The Poisson's ratio, bulk modulus and mean nearest-neighbour distance of crystals of space group Fm-3m

For 7 crystals of space group Fm-3m we tabulate the Poisson's ratio, bulk modulus and mean nearest-neighbour distance. These are computed results, obtained with rigid-ion Morse using LAMMPS 22 Jul 2025.

| crystal | Poisson's ratio | bulk modulus (GPa) | mean nearest-neighbour distance (Å) |
|---|---|---|---|
| Sr2ZrTiO6 | 0.2747 | 173.08 | 2.15 |
| Ba2TiSnO6 | 0.2650 | 158.58 | 2.17 |
| Ca2TiSnO6 | 0.2606 | 168.09 | 2.10 |
| Ca6GeO8 | 0.2534 | 113.38 | 2.15 |
| Ba2ZrTiO6 | 0.2759 | 169.70 | 2.18 |
| Ba6GeO8 | 0.2581 | 61.99 | 2.33 |
| Sr6GeO8 | 0.2540 | 77.37 | 2.25 |

For the bulk modulus, the extremes are Sr2ZrTiO6 (173.08 GPa) and Ba6GeO8 (61.99 GPa), the former being the highest and the latter the lowest. The Poisson's ratio and the bulk modulus tend to rise together: a higher Poisson's ratio mostly goes with a higher bulk modulus. Compare Ba6GeO8 with Ca6GeO8. The Poisson's ratio is 0.2581 for Ba6GeO8 and 0.2534 for Ca6GeO8, so Ba6GeO8 has the higher Poisson's ratio, but its bulk modulus is lower: 61.99 GPa against 113.38 GPa.